We calculated the Young's modulus, transverse speed of sound and formation energy of 12 crystals of space group Pm that contain germanium with SevenNet-l3i5 in SevenNet 0.13.0, and the results are listed below.

```
crystal       Young's modulus (GPa)  transverse speed of sound (km/s)  formation energy (eV/atom)
Si8Ge3C5                      136.1                             3.713                        0.25
TaSi3Ge2C2                    104.5                             2.587                        0.12
Si3Ge11Sn2                     68.6                             2.356                        0.06
Si2Ge11Sn3                     61.0                             2.158                        0.05
Ge3SnTe2Se2                    24.9                             1.270                       -0.20
VNi2Pd3SiGe2                  110.9                             2.132                       -0.44
Ni3RuSi3Ge                    140.9                             2.729                       -0.48
PdPt3Ge4                       70.8                             1.443                       -0.49
Ni3IrSi3Ge                    132.1                             2.414                       -0.50
VNi2Pd3Si2Ge                  120.7                             2.281                       -0.51
NiPt3Si3Ge                     93.9                             1.743                       -0.58
HfGeSn2O8                     117.2                             2.593                       -2.02
```

The formation energy ranges from -2.02 eV/atom for HfGeSn2O8 up to 0.25 eV/atom for Si8Ge3C5. The transverse speed of sound does not follow the formation energy in any obvious way across this set of crystals. These results do not show whether each crystal can be made. Some of them exist only on paper so far.